Calculations with PBEsol in VASP 6.6.1 gave the change in volume per atom and distance to the site's neighbours of 12 point defects in crystals that contain silicon, which are listed here.

| crystal | crystal structure | defect | change in volume (%) | mean distance to neighbours (Å) |
|---|---|---|---|---|
| Ni4Si3Ge | R3 | 25% Fe | −2.38 | 2.5695 |
| HfPtSi | half-Heusler | 12.5% Co | −1.76 | 2.4988 |
| Si3Ge | R3m | P-doped, cell of 28 atoms | −1.36 | 2.3279 |
| Si | I4_1/amd | Mn-doped, cell of 32 atoms | −0.60 | 2.4541 |
| Si4SnC5 | R3m | N-doped, cell of 40 atoms | −0.41 | 1.9532 |
| Si2PbC3 | P6_3mc | N-doped, cell of 36 atoms | −0.14 | 1.7408 |
| Ta5Si3 | I4/mcm | Ge-doped, cell of 32 atoms | 0.38 | 2.6048 |
| V3Si | Pm-3n | 25% Zn | 1.09 | 2.6608 |
| Si3Ge2C | I-4m2 | B-doped, cell of 30 atoms | 1.10 | 2.1267 |
| TiTaSi4 | P2/c | 16.7% Zr | 1.43 | 2.7276 |
| Si3Ge3N8 | Imm2 | Sb-doped, cell of 28 atoms | 3.63 | 2.0741 |
| Pd2Si | P-62m | Bi-doped, cell of 27 atoms | 4.36 | 2.6532 |

Of the crystals listed, TiTaSi4 with 16.7% Zr has the largest distance to the site's neighbours (2.7276 Å) and N-doped Si2PbC3 the smallest distance to the site's neighbours (1.7408 Å). The change in volume per atom and the distance to the site's neighbours show no clear relation in this table. V3Si with 25% Zn and B-doped Si3Ge2C have nearly the same change in volume per atom (1.09 % and 1.10 %), but their distance to the site's neighbours differs clearly: 2.6608 Å against 2.1267 Å. For the 3 crystals that contain carbon, the mean distance to the site's neighbours is 1.9402 Å. For the remaining crystals it is 2.5079 Å.